**Crystals that contain indium: formation energy and density of states near the Fermi level**

This page collects 15 crystals that contain indium together with their formation energy and density of states near the Fermi level, which we calculated with PBEsol using Quantum ESPRESSO 7.5. The mean atomic mass in the table was not calculated but simply worked out from each formula.

| crystal | mean atomic mass (u) | formation energy (eV/atom) | DOS within 0.2 eV of the Fermi level (states/eV per atom) |
|---|---|---|---|
| GaIn2Bi2P (I-4m2) | 124.72 | 0.021 | 0.09 |
| Nb6InTl (Pm-3) | 109.58 | 0.063 | 1.50 |
| GaIn3P4 (Pmmm) | 67.26 | 0.172 | 0.36 |
| In3AuP4 (Pmmm) | 83.17 | 0.213 | 0.37 |
| AlIn2As3 (P-3m1) | 80.23 | −0.110 | 0.50 |
| In2NiSn (Heusler) | 101.76 | 0.291 | 0.55 |
| Al3InPd2 (Fmm2) | 68.10 | −0.486 | 0.40 |
| Li4In2CoPd (R3m) | 52.84 | −0.246 | 0.55 |
| InAuSn2 (P4/mmm) | 137.30 | −0.068 | 0.39 |
| Na3In3P2 (Pmmm) | 59.42 | 0.079 | 0.48 |
| In2Cu (I4/mcm) | 97.73 | −0.024 | 0.37 |
| In2B3As4N (R3m) | 57.58 | 0.176 | 0.20 |
| In3AsPN (P3m1) | 77.39 | 0.032 | 0.12 |
| In5Sb4P (R3m) | 109.21 | −0.070 | 0.05 |
| GaIn3Bi4 (I-42m) | 156.26 | 0.008 | 0.28 |

Looking at the formation energy, the values span from −0.486 eV/atom for Al3InPd2 to 0.291 eV/atom for In2NiSn. Knowing the density of states near the Fermi level of a crystal here does not tell you much about its formation energy, since the two are not related in any obvious way.